# Crystals that contain sulfur: density of states near the Fermi level, maximum zone-centre phonon frequency without LO shift and minimum optical phonon frequency

We ran rVV10 in the unnamed code on 6 crystals that contain sulfur. What came out is the density of states near the Fermi level, maximum zone-centre phonon frequency without LO shift and minimum optical phonon frequency you see in the table.

| crystal | structure | DOS within 0.2 eV of the Fermi level (states/eV per atom) | max. phonon at Γ, no LO shift (cm⁻¹) | min. optical phonon at Γ (cm⁻¹) |
|---|---|---|---|---|
| MoS2 | P6_3mc | 0.4 | 383 | 33.9 |
| VS2 | P6_3mc | 0.6 | 413 | 30.8 |
| WS2 | P6_3mc | 0.4 | 365 | 26.2 |
| TiVS4 | P-3m1 | 0.3 | 384 | −57.3 |
| ZrVS4 | P-3m1 | 0.4 | 356 | −155.3 |
| VSnS4 | P-3m1 | 0.4 | 356 | −166.7 |

The minimum optical phonon frequency runs from −166.7 cm⁻¹ for VSnS4 up to 33.9 cm⁻¹ for MoS2. Now compare the minimum optical phonon frequency with the maximum zone-centre phonon frequency without LO shift. A higher minimum optical phonon frequency mostly comes with a higher maximum zone-centre phonon frequency without LO shift. The trend isn't perfect. Compare MoS2 with VS2. Minimum optical phonon frequency: 33.9 cm⁻¹ and 30.8 cm⁻¹. Maximum zone-centre phonon frequency without LO shift: 383 cm⁻¹ and 413 cm⁻¹. So MoS2 has the higher minimum optical phonon frequency, but its maximum zone-centre phonon frequency without LO shift is lower. Let's read the phonon table. Any frequency below zero is an imaginary frequency. When one shows up, this form of the structure is not stable.